### Calculated maximum gap near the Fermi level, maximum atomic spin moment and distance to the site's neighbours of point defects in crystals that contain gallium

Below are 16 point defects in crystals that contain gallium. Their maximum gap near the Fermi level, maximum atomic spin moment and distance to the site's neighbours were calculated using PBEsol as implemented in GPAW 26.7.0.

```
crystal,crystal structure,defect,max. gap near the Fermi level (eV),max. spin moment of an atom (μB),mean distance to neighbours (Å)
GaF3,R-3c,16.7% S,1.0,0.483,2.311
GaS,–,"Zn-doped, sheet, cell of 36 atoms",1.8,0.118,2.354
LiGaSe2,P-4m2,"Co-doped, cell of 32 atoms",0.4,1.657,2.358
Ga2TeS2,I4_1md,"Zn-doped, cell of 30 atoms",1.9,0.168,2.411
Al2GaInSe6,P1,25% Ti,0.9,0.626,2.446
GaInSeS,–,"As-doped, sheet, cell of 36 atoms",1.1,0.172,2.457
GaInAs2,P-4m2,"Ti-doped, cell of 32 atoms",0.3,0.609,2.500
GaCuI4,I-4,"Ni-doped, cell of 30 atoms",0.8,0.774,2.533
AlGaTe2,–,"Si-doped, sheet, cell of 36 atoms",1.6,0.065,2.553
MnGa2Se4,I-4,"Ag-doped, cell of 35 atoms",0.6,3.977,2.584
AlGaCl6,–,"Hg-doped, sheet, cell of 32 atoms",3.3,0.115,2.585
Ga4Se3S,–,"Cd-doped, sheet, cell of 32 atoms",1.5,0.096,2.597
GaSe,–,"5.56% Hg, sheet",2.0,0.063,2.611
AlGaTeS2,Imm2,"I-doped, cell of 30 atoms",1.5,0.106,2.660
Ga2HgSe4,I-4,"Sn-doped, cell of 35 atoms",0.7,0.124,2.706
LiGaTe2,I-42d,"Ge-doped, cell of 40 atoms",0.8,0.106,2.729
```

On the whole, the maximum gap near the Fermi level is smaller where the maximum atomic spin moment is larger. Not every pair fits. Zn-doped Ga2TeS2 has a maximum atomic spin moment of 0.168 μB and Ge-doped LiGaTe2 one of 0.106 μB, yet the maximum gap near the Fermi level of Zn-doped Ga2TeS2 (1.9 eV) is larger than that of Ge-doped LiGaTe2 (0.8 eV).

Hg-doped AlGaCl6 and Si-doped AlGaTe2 go against the tendency too. Although the maximum atomic spin moment of Hg-doped AlGaCl6 (0.115 μB) is larger than that of Si-doped AlGaTe2 (0.065 μB), the maximum gap near the Fermi level of Hg-doped AlGaCl6 (3.3 eV) is larger than that of Si-doped AlGaTe2 (1.6 eV). Ag-doped MnGa2Se4 has the largest maximum atomic spin moment in the table (3.977 μB), and GaSe with 5.56% Hg the smallest maximum atomic spin moment (0.063 μB).